**Comparing crystals that contain platinum by degree of spin polarisation near the Fermi level and density of states near the Fermi level**

For 9 crystals that contain platinum we calculated the degree of spin polarisation near the Fermi level and density of states near the Fermi level with LAK in VASP, and the results are in the table below. All geometries were relaxed with PBEsol beforehand. Keep in mind that the mean atomic mass is worked out from the formula alone.

| crystal | degree of spin polarisation (%) | DOS within 0.2 eV of the Fermi level (states/eV per atom) | mean atomic mass (u) |
|---|---|---|---|
| Fe4Co3Pt (P4/mmm) | 39.5 | 0.395 | 74.41 |
| Co7Pt (Fmm2) | 65.3 | 0.671 | 75.95 |
| Co4PtGe (P-6m2) | 66.4 | 0.868 | 83.91 |
| Co3Ni3Pt2 (P4mm) | 68.3 | 0.791 | 92.88 |
| Fe2Ni2Pd3Pt (Amm2) | 57.6 | 0.537 | 92.93 |
| Co3Cu3Pt2 (P4mm) | 59.5 | 0.488 | 94.70 |
| FeCoPt (Imm2) | 64.5 | 0.678 | 103.29 |
| MnCo3Pt2 (P4/mmm) | 46.6 | 0.700 | 103.65 |
| Co3PdPt3 (R3) | 55.9 | 0.563 | 124.07 |

On the whole, the degree of spin polarisation near the Fermi level and the density of states near the Fermi level go up together: a higher degree of spin polarisation near the Fermi level tends to come with a higher density of states near the Fermi level. The trend breaks for Co3Cu3Pt2 and MnCo3Pt2. Co3Cu3Pt2 has a degree of spin polarisation near the Fermi level of 59.5 % and MnCo3Pt2 one of 46.6 %, yet the density of states near the Fermi level is 0.488 states/eV per atom for Co3Cu3Pt2 and 0.700 states/eV per atom for MnCo3Pt2, so lower for Co3Cu3Pt2.